The table below lists the surface energy and density of states near the Fermi level of 10 films with (010) faces, all calculated with PBEsol in the unnamed code.

| crystal | crystal structure | film | surface energy (J/m²) | DOS within 0.2 eV of the Fermi level (states/eV per atom) |
|---|---|---|---|---|
| Ta3CN2(010) | Cm | 8.9 Å | 3.226 | 0.46 |
| ThWB4(010) | Cmmm | 14.4 Å | 2.562 | 0.36 |
| LiAuAsCl(010) | Pmmn | 9.5 Å | 0.477 | 0.15 |
| TiCoMo(010) | Ima2 | 8.8 Å | 2.908 | 1.21 |
| PdPtSiGe(010) | Pmc2_1 | 18.3 Å | 1.751 | 0.34 |
| WMo(010) | Cmmm | 4.4 Å | 3.223 | 1.02 |
| Ni3Pd2PtSi3(010) | Amm2 | 15.7 Å | 2.010 | 0.30 |
| TaNbC2(010) | C2/m | 6.3 Å | 3.531 | 0.42 |
| Cu2GeS3(010) | Imm2 | 22.1 Å | 0.390 | 0.08 |
| Zr2SiGe(010) | Pmn2_1 | 21.0 Å | 2.294 | 0.43 |

Next, compare density of states near the Fermi level and surface energy. In this table, a higher density of states near the Fermi level usually goes along with a higher surface energy. Looking closely, TiCoMo(010) and TaNbC2(010) do not fit the pattern. The density of states near the Fermi level is 1.21 states/eV per atom for TiCoMo(010) and 0.42 states/eV per atom for TaNbC2(010), while the surface energy is 2.908 J/m² for TiCoMo(010) and 3.531 J/m² for TaNbC2(010), so the surface energy of TiCoMo(010) is lower. The highest density of states near the Fermi level belongs to TiCoMo(010), at 1.21 states/eV per atom. At the other end sits Cu2GeS3(010), whose density of states near the Fermi level of 0.08 states/eV per atom is the lowest in the table.